Electron affinity, band gap and ionisation energy calculated for films that contain tellurium

For 9 films that contain tellurium we calculated the electron affinity, band gap and ionisation energy with HSE06, using VASP. The results are collected in the table below. Structural relaxation had been performed separately, using PBEsol, before the properties were calculated.

```
crystal            crystal structure    film  electron affinity (eV)  band gap (eV)  ionisation energy (eV)
Ge3Te2S(010)                      Cm   6.1 Å                   4.129           0.81                     4.9
PbTe(001)                  rock salt  16.1 Å                   3.598           1.17                     4.8
InTlTe2(101)                  I4/mcm   5.4 Å                   3.751           1.51                     5.3
Zn2CdTe2Se(11-20)               P3m1   8.5 Å                   3.378           2.52                     5.9
ZnCd2Te3(11-20)                 P3m1   4.5 Å                   2.956           2.89                     5.8
Zn2TeS(11-20)                   P3m1   8.1 Å                   3.021           2.97                     6.0
BaTe(110)                  rock salt   4.9 Å                   1.789           3.11                     4.9
ZnTe(110)                zinc blende   4.3 Å                   2.611           3.23                     5.8
LiTeH(110)                    Pmc2_1   7.4 Å                   1.984           3.71                     5.7
```

A larger band gap is, on the whole, accompanied by a smaller electron affinity. InTlTe2(101) and PbTe(001) depart from this pattern: with 1.51 eV against 1.17 eV, InTlTe2(101) has the larger band gap, yet its electron affinity of 3.751 eV is larger than the 3.598 eV found for PbTe(001). Values of the band gap range from 0.81 eV for Ge3Te2S(010) to 3.71 eV for LiTeH(110).